**Band gap, ionisation energy and electron affinity of films with (100) faces: calculated values**

Below, 12 films with (100) faces are listed together with their band gap, ionisation energy and electron affinity, which were obtained from PBEsol+D3 calculations in SIESTA 5.4.2. All calculations were performed on structures previously relaxed with PBEsol.

| crystal | crystal structure | film | band gap (eV) | ionisation energy (eV) | electron affinity (eV) |
|---|---|---|---|---|---|
| Cd5Te3Se2(100) | I-4m2 | 6.7 Å | 1.40 | 5.31 | 3.9 |
| AlGaInSb3(100) | Imm2 | 11.1 Å | 0.50 | 4.49 | 4.0 |
| AlB2N3(100) | I-4m2 | 8.1 Å | 1.48 | 5.42 | 3.9 |
| Mg2HgTe2Se(100) | Imm2 | 6.7 Å | 1.84 | 5.38 | 3.5 |
| Na2MgCl4(100) | Pbam | 10.3 Å | 4.07 | 6.49 | 2.4 |
| Ga2AsP(100) | P-4m2 | 17.7 Å | 0.86 | 4.93 | 4.1 |
| NaLiAl2Se4(100) | C222_1 | 9.1 Å | 1.19 | 4.69 | 3.5 |
| MgZn4S5(100) | I-4 | 12.8 Å | 1.71 | 5.90 | 4.2 |
| AlGaAg2As2I2(100) | C2 | 12.3 Å | 0.92 | 4.90 | 4.0 |
| Si2GeN4(100) | P2_1/m | 13.5 Å | 1.28 | 6.88 | 5.6 |
| MgSiN2(100) | Pna2_1 | 7.9 Å | 2.25 | 4.69 | 2.4 |
| CaCdF4(100) | C2/m | 12.5 Å | 4.41 | 7.85 | 3.4 |

Crystals with a larger band gap tend to have a smaller electron affinity. One exception is given by MgZn4S5(100), whose band gap (1.71 eV) is larger than that of NaLiAl2Se4(100) (1.19 eV) while its electron affinity (4.2 eV) is larger than that of NaLiAl2Se4(100) (3.5 eV). Si2GeN4(100) and AlGaInSb3(100) also depart from the tendency. Although a larger band gap is obtained for Si2GeN4(100) (1.28 eV, compared with 0.50 eV for AlGaInSb3(100)), its electron affinity of 5.6 eV is larger than the 4.0 eV found for AlGaInSb3(100).